The table below lists the formation energy, mean nearest-neighbour distance and band gap of 7 crystals that contain strontium, all of which were calculated with r2SCAN in VASP 6.6.1.

```
crystal        structure  formation energy (eV/atom)  mean nearest-neighbour distance (Å)  band gap (eV)
SrZrAl2O6          I-42m                       -3.35                                 1.98          3.245
SrTi2PbO6           I4mm                       -3.03                                 2.04          2.353
SrAl2Ge2           P-3m1                       -0.49                                 2.68          0.000
BaSrCdP2          Cmc2_1                       -1.11                                 2.85          1.261
Sr2PdPt3            R-3m                       -0.88                                 2.92          0.000
Sr3HfNb2O9        P4/mmm                       -3.33                                 2.19          0.000
BaSr2Ti4PbO12     P4/mmm                       -3.25                                 2.13          2.268
```

- Within the table, Sr2PdPt3 has the largest mean nearest-neighbour distance, at 2.92 Å, while SrZrAl2O6 has the smallest, at 1.98 Å.
- The mean nearest-neighbour distance and the band gap broadly move in opposite directions, so that crystals whose mean nearest-neighbour distance is larger usually have a smaller band gap.
- One pair that departs from this trend is BaSrCdP2 and Sr3HfNb2O9. Although the mean nearest-neighbour distance of BaSrCdP2 is larger (2.85 Å compared with 2.19 Å), its band gap of 1.261 eV is larger than the 0.000 eV found for Sr3HfNb2O9.